**Calculated elastic constant C11 and transverse speed of sound for crystals with the cubic perovskite structure**

We calculated the elastic constant C11 and transverse speed of sound for 7 crystals with the cubic perovskite structure, using rev-vdW-DF2 in CP2K 2026.2, and collected the results in the table that follows. Unlike the other columns, the mean atomic mass follows from the formula alone.

\begin{tabular}{lrrr}
\hline
crystal & C11 (GPa) & mean atomic mass (u) & transverse speed of sound (km/s) \\
\hline
RbCdBr3 & 54 & 87.52 & 1.732 \\
BaGeO3 & 233 & 51.59 & 4.008 \\
SrSnO3 & 265 & 50.87 & 3.864 \\
SrGeO3 & 272 & 41.65 & 4.450 \\
CaGeO3 & 298 & 32.14 & 4.910 \\
SrHfO3 & 350 & 62.82 & 3.765 \\
SrTaO3 & 391 & 63.31 & 3.319 \\
\hline
\end{tabular}

If you try to line up the mean atomic masses against the elastic constants C11, no clear pattern comes out for these crystals. Of all the crystals here, the elastic constant C11 is highest for SrTaO3 (391 GPa) and lowest for RbCdBr3 (54 GPa). Take CaGeO3 298 GPa, SrGeO3 272 GPa, BaGeO3 233 GPa: only one element changes, down its group, and the elastic constant C11 drops steadily along the way.